r2SCAN calculations in the unnamed plane-wave code supply the mean nearest-neighbour distance and band gap for the 15 crystals of space group C2 of this table. The calculations do not establish that each of these crystals can be made, and some exist only on paper.

| crystal | mean nearest-neighbour distance (Å) | band gap (eV) |
|---|---|---|
| V2Mo8Si3Ge3 | 2.522 | 0.00 |
| Ag3Au2Pt | 2.854 | 0.00 |
| Sc2BiSbS4 | 2.592 | 0.00 |
| Cu5Sn | 2.596 | 0.00 |
| Ag5Sn | 2.931 | 0.00 |
| Au5Sn | 2.912 | 0.00 |
| Si5Sn7 | 2.547 | 0.40 |
| Cd6TeS5 | 2.568 | 1.29 |
| Mg2Cd2HgTe5 | 2.809 | 1.51 |
| Mg2Cd2Te3Se | 2.691 | 1.97 |
| AlAgSiTe2Se2 | 2.444 | 2.01 |
| Lu4S5O | 2.456 | 2.74 |
| LuInSi2O7 | 1.725 | 4.23 |
| Li4TiCO6 | 1.659 | 4.67 |
| LuScSi2O7 | 1.721 | 5.27 |

Crystals that contain oxygen, 4 in number, average 4.23 eV in band gap. The remaining ones average 0.65 eV. The mean nearest-neighbour distance mostly falls as the band gap rises across the table.

Mg2Cd2HgTe5 runs against this: its band gap is larger than that of V2Mo8Si3Ge3 (1.51 eV against 0.00 eV), yet its mean nearest-neighbour distance is larger (2.809 Å against 2.522 Å). Likewise, Mg2Cd2Te3Se does not follow the tendency relative to Si5Sn7. Its band gap is larger (1.97 eV against 0.40 eV), and its mean nearest-neighbour distance is nevertheless larger (2.691 Å against 2.547 Å).